# Calculated band gap and mean nearest-neighbour distance of films that contain oxygen

This table contains the band gap and mean nearest-neighbour distance of 14 films that contain oxygen. All values were obtained from calculations with PBEsol in GPAW.

```json
[
  {"crystal": "SiO2(0001)", "crystal structure": "P3_121", "film": "10.9 Å", "band gap (eV)": 3.684, "mean nearest-neighbour distance (Å)": 1.61},
  {"crystal": "TiSiO4(100)", "crystal structure": "Cmmm", "film": "6.2 Å", "band gap (eV)": 3.207, "mean nearest-neighbour distance (Å)": 1.76},
  {"crystal": "GeO2(100)", "crystal structure": "P4_12_12", "film": "7.4 Å", "band gap (eV)": 2.495, "mean nearest-neighbour distance (Å)": 1.76},
  {"crystal": "TiO2(010)", "crystal structure": "Pbca", "film": "4.6 Å", "band gap (eV)": 3.396, "mean nearest-neighbour distance (Å)": 1.83},
  {"crystal": "BaSeO3(100)", "crystal structure": "P2_1/m", "film": "8.9 Å", "band gap (eV)": 3.952, "mean nearest-neighbour distance (Å)": 1.90},
  {"crystal": "WO3(11-20)", "crystal structure": "P6/mmm", "film": "8.6 Å", "band gap (eV)": 0.640, "mean nearest-neighbour distance (Å)": 1.91},
  {"crystal": "HfTiO4(110)", "crystal structure": "I4_1md", "film": "7.1 Å", "band gap (eV)": 2.551, "mean nearest-neighbour distance (Å)": 1.91},
  {"crystal": "MgHfTiO5(001)", "crystal structure": "C2/m", "film": "10.1 Å", "band gap (eV)": 1.863, "mean nearest-neighbour distance (Å)": 1.92},
  {"crystal": "ZrO2(110)", "crystal structure": "I4_1/amd", "film": "4.2 Å", "band gap (eV)": 2.707, "mean nearest-neighbour distance (Å)": 1.96},
  {"crystal": "Ti2CO(10-10)", "crystal structure": "R-3m", "film": "4.3 Å", "band gap (eV)": 0.000, "mean nearest-neighbour distance (Å)": 1.98},
  {"crystal": "HfSnO4(100)", "crystal structure": "Cmmm", "film": "10.2 Å", "band gap (eV)": 1.171, "mean nearest-neighbour distance (Å)": 2.02},
  {"crystal": "In2O3(0001)", "crystal structure": "R-3c", "film": "12.1 Å", "band gap (eV)": 1.299, "mean nearest-neighbour distance (Å)": 2.09},
  {"crystal": "LuYO3(11-20)", "crystal structure": "P6_3/mmc", "film": "5.5 Å", "band gap (eV)": 2.290, "mean nearest-neighbour distance (Å)": 2.12},
  {"crystal": "CdO(110)", "crystal structure": "–", "film": "8 Å, Cd at the surface", "band gap (eV)": 0.000, "mean nearest-neighbour distance (Å)": 2.28}
]
```

A tendency can be observed for the mean nearest-neighbour distance to be smaller in crystals whose band gap is larger, though not without exceptions. LuYO3(11-20) departs from this tendency: its band gap is larger than that of WO3(11-20) (2.290 eV against 0.640 eV), yet its mean nearest-neighbour distance is larger (2.12 Å against 1.91 Å).